This table holds volume per atom and maximum zone-centre phonon frequency without LO shift for 10 crystals that contain lithium, all calculated in VASP at the PBEsol level.

| crystal | structure | volume per atom (Å³) | max. phonon at Γ, no LO shift (cm⁻¹) |
|---|---|---|---|
| LiNbO3 | R3c | 10.507 | 877.04 |
| Li3GaN2 | I4_1/amd | 11.299 | 930.80 |
| LiWO3 | cubic perovskite | 11.558 | 712.82 |
| Cs2LiAlH6 | Fm-3m | 14.334 | 1339.10 |
| NaLi5P2 | P3m1 | 15.854 | 459.58 |
| LiIn3O2 | R-3m | 19.305 | 831.72 |
| LiGa2Sn | Heusler | 19.996 | 199.31 |
| Li2AuAsS4 | P-42m | 20.384 | 379.33 |
| BaLi2Ga2 | I4/mmm | 23.218 | 315.74 |
| LiIn2Sn | Heusler | 24.107 | 177.12 |

At the top of the maximum zone-centre phonon frequency without LO shift range is Cs2LiAlH6 with 1339.10 cm⁻¹. At the bottom is LiIn2Sn with 177.12 cm⁻¹. The table shows volume per atom falling as maximum zone-centre phonon frequency without LO shift rises. Crystals with a higher maximum zone-centre phonon frequency without LO shift mostly have a smaller volume per atom. Cs2LiAlH6 and LiNbO3 break the pattern. Maximum zone-centre phonon frequency without LO shift: 1339.10 cm⁻¹ for Cs2LiAlH6, 877.04 cm⁻¹ for LiNbO3. Volume per atom: 14.334 Å³ for Cs2LiAlH6, 10.507 Å³ for LiNbO3, so the volume per atom of Cs2LiAlH6 is larger.